Maximum gap near the Fermi level, change in volume per atom, distance to the site's neighbours and maximum atomic spin moment of point defects in crystals that contain oxygen

The table lists the maximum gap near the Fermi level, change in volume per atom, distance to the site's neighbours and maximum atomic spin moment of 13 point defects in crystals that contain oxygen. All values were calculated with PBEsol in the unnamed plane-wave code.

<table>
<tr><th>crystal</th><th>crystal structure</th><th>defect</th><th>max. gap near the Fermi level (eV)</th><th>change in volume (%)</th><th>mean distance to neighbours (Å)</th><th>max. spin moment of an atom (μB)</th></tr>
<tr><td>LiNbO3</td><td>R-3</td><td>Hg-doped, cell of 40 atoms</td><td>2.85</td><td>4.82</td><td>2.4188</td><td>0.182</td></tr>
<tr><td>ThHf2O6</td><td>P-31m</td><td>16.7% N</td><td>3.07</td><td>1.82</td><td>2.2389</td><td>0.595</td></tr>
<tr><td>SnO2</td><td>rutile</td><td>12.5% Na</td><td>1.04</td><td>2.86</td><td>2.2368</td><td>0.508</td></tr>
<tr><td>AlGaO3</td><td>R-3</td><td>Hg-doped, cell of 40 atoms</td><td>2.85</td><td>2.76</td><td>2.2256</td><td>0.183</td></tr>
<tr><td>MgSiO3</td><td>Cmcm</td><td>8.33% Bi</td><td>2.63</td><td>5.06</td><td>2.1464</td><td>0.168</td></tr>
<tr><td>MgGeO3</td><td>R-3</td><td>Cu-doped, cell of 40 atoms</td><td>2.17</td><td>0.03</td><td>2.1144</td><td>0.628</td></tr>
<tr><td>Li2TaNbO6</td><td>R3</td><td>Sn-doped, cell of 40 atoms</td><td>3.45</td><td>0.66</td><td>2.0574</td><td>0.125</td></tr>
<tr><td>MgZn4CdO6</td><td>Cm</td><td>Mn-doped, cell of 24 atoms</td><td>0.33</td><td>0.72</td><td>2.0285</td><td>3.794</td></tr>
<tr><td>Si2SnO6</td><td>C2</td><td>In-doped, cell of 36 atoms</td><td>3.21</td><td>1.30</td><td>2.0236</td><td>0.113</td></tr>
<tr><td>LuYTa2O8</td><td>C2</td><td>12.5% N</td><td>2.87</td><td>1.21</td><td>1.9907</td><td>0.499</td></tr>
<tr><td>K2Ag2SiGeO6</td><td>C2</td><td>Ni-doped, cell of 36 atoms</td><td>0.38</td><td>-2.34</td><td>1.9480</td><td>0.823</td></tr>
<tr><td>SrHfTiPbO6</td><td>I-4</td><td>V-doped, cell of 40 atoms</td><td>1.82</td><td>-0.56</td><td>1.9305</td><td>0.691</td></tr>
<tr><td>BaSc2Se4O12</td><td>P-1</td><td>Fe-doped, cell of 38 atoms</td><td>0.93</td><td>-0.77</td><td>1.7341</td><td>2.676</td></tr>
</table>

The largest maximum gap near the Fermi level in the table belongs to Sn-doped Li2TaNbO6, at 3.45 eV. The smallest belongs to Mn-doped MgZn4CdO6, at 0.33 eV. Compare the maximum atomic spin moment with the maximum gap near the Fermi level. Where the maximum atomic spin moment is larger, the maximum gap near the Fermi level tends to be smaller. Not every pair follows the trend. For ThHf2O6 with 16.7% N, the maximum atomic spin moment is 0.595 μB and the maximum gap near the Fermi level is 3.07 eV. For MgSiO3 with 8.33% Bi, they are 0.168 μB and 2.63 eV. So ThHf2O6 with 16.7% N has the larger maximum atomic spin moment but the larger maximum gap near the Fermi level. SnO2 with 12.5% Na (0.508 μB) and LuYTa2O8 with 12.5% N (0.499 μB) are close in maximum atomic spin moment. In maximum gap near the Fermi level they are far apart, at 1.04 eV and 2.87 eV.